# Table of work function, mean nearest-neighbour distance and density of states near the Fermi level for films with (111) faces

Below are the work function, mean nearest-neighbour distance and density of states near the Fermi level of 12 films with (111) faces. They were calculated, not measured. The method was PBEsol, and the program was Quantum ESPRESSO 7.5.

```
crystal     crystal structure                     film  work function (eV)  mean nearest-neighbour distance (Å)  DOS within 0.2 eV of the Fermi level (states/eV per atom)
In3W(111)                   –    9 Å, W at the surface                4.36                                2.816                                                       1.32
Pt(111)                   fcc                   18.1 Å                5.84                                2.763                                                       1.88
Pd(111)                   fcc                    9.0 Å                5.44                                2.740                                                       2.22
Nb(111)                     –  10 Å, Nb at the surface                3.99                                2.696                                                       1.30
MnPt3(111)         Cu3Au type                    4.5 Å                5.31                                2.693                                                       1.12
Rh(111)                     –  11 Å, Rh at the surface                5.32                                2.647                                                       1.53
ScIr3(111)         Cu3Au type                    4.5 Å                4.41                                2.645                                                       1.06
Ru(111)                   fcc                   19.6 Å                5.08                                2.628                                                       1.19
RuGe2(111)           fluorite                    6.8 Å                4.69                                2.478                                                       0.59
Mo(111)                   bcc                    3.6 Å                4.18                                2.473                                                       1.87
FeNi3(111)                  –   8 Å, Ni at the surface                5.18                                2.417                                                       0.82
IrSi2(111)           fluorite                    6.6 Å                5.04                                2.402                                                       0.50
```

Where the mean nearest-neighbour distance is larger, the density of states near the Fermi level is mostly higher too. MnPt3(111) does not fit this pattern when set beside Mo(111). Its mean nearest-neighbour distance is larger, 2.693 Å against 2.473 Å. Its density of states near the Fermi level is lower, 1.12 states/eV per atom against 1.87 states/eV per atom. The largest mean nearest-neighbour distance in the table belongs to In3W(111), with 2.816 Å. The smallest belongs to IrSi2(111), with 2.402 Å.